### Density of states at the Fermi level and density calculated for crystals of space group Pm-3m

The table below lists the density of states at the Fermi level and density of 9 crystals of space group Pm-3m. All values were calculated with PBE in GPAW 26.7.0.

```
crystal  DOS at the Fermi level (states/eV per atom)  density (g/cm³)
Bi                                             0.583             9.87
NbV3C4                                         0.573             6.29
In                                             0.564             6.58
Sc3AlN                                         0.499             3.40
Sc3InN                                         0.488             4.92
Sc3TlN                                         0.478             6.58
Sc3GaN                                         0.454             4.31
As                                             0.428             6.10
Zr3NbC4                                        0.222             6.89
```

In this table, the density of states at the Fermi level and the density show no clear relation to each other.